# A table of maximum gap near the Fermi level, change in volume per atom and distance to the site's neighbours for point defects in crystals that contain tin

We calculated the maximum gap near the Fermi level, change in volume per atom and distance to the site's neighbours of 11 point defects in crystals that contain tin with r2SCAN, using the unnamed code. The table shows the results.

| crystal | crystal structure | defect | max. gap near the Fermi level (eV) | change in volume (%) | mean distance to neighbours (Å) |
|---|---|---|---|---|---|
| Ge2SnO6 | C2/c | Ga-doped, cell of 36 atoms | 3.17 | −0.9 | 1.99 |
| Sr4SnO6 | R-3c | Pb-doped, cell of 44 atoms | 3.13 | 1.0 | 2.20 |
| Zn2GeSnO6 | R3 | Sb-doped, cell of 40 atoms | 1.78 | 3.4 | 2.00 |
| Cd2SnO4 | Pbam | Al-doped, cell of 28 atoms | 1.19 | −2.8 | 1.96 |
| BaSnO3 | cubic perovskite | 4.17% S | 0.91 | 3.3 | 2.31 |
| BaAu2SnS4 | C222_1 | V-doped, cell of 32 atoms | 0.59 | −0.9 | 2.25 |
| NaSnP | P6_3mc | Bi-doped, cell of 24 atoms | 0.54 | 1.7 | 2.68 |
| SnTe | rock salt | 3.7% S | 0.44 | 1.5 | 3.13 |
| ZnCuAgSnSe4 | I-4 | Hf-doped, cell of 32 atoms | 0.40 | −0.3 | 2.53 |
| Si5Ge4Sn | Imm2 | Sb-doped, cell of 50 atoms | 0.33 | 0.8 | 2.63 |
| CuAgHgSnS4 | I-4 | Bi-doped, cell of 32 atoms | 0.31 | 1.5 | 2.64 |

As a tendency, the maximum gap near the Fermi level decreases as the distance to the site's neighbours increases, so crystals with a larger distance to the site's neighbours mostly show a smaller maximum gap near the Fermi level. Pb-doped Sr4SnO6 and Al-doped Cd2SnO4 break the pattern. The distance to the site's neighbours is 2.20 Å for Pb-doped Sr4SnO6 and 1.96 Å for Al-doped Cd2SnO4, yet the maximum gap near the Fermi level of Pb-doped Sr4SnO6, 3.13 eV, is larger than the 1.19 eV of Al-doped Cd2SnO4. The comparison of Bi-doped NaSnP and Hf-doped ZnCuAgSnSe4 gives one more exception. For Bi-doped NaSnP, the distance to the site's neighbours is 2.68 Å and the maximum gap near the Fermi level is 0.54 eV, while for Hf-doped ZnCuAgSnSe4 they are 2.53 Å and 0.40 eV, so here the larger distance to the site's neighbours comes with a maximum gap near the Fermi level that is larger. For the 5 crystals that contain oxygen, the mean maximum gap near the Fermi level comes to 2.04 eV. The remaining crystals have a mean of 0.43 eV.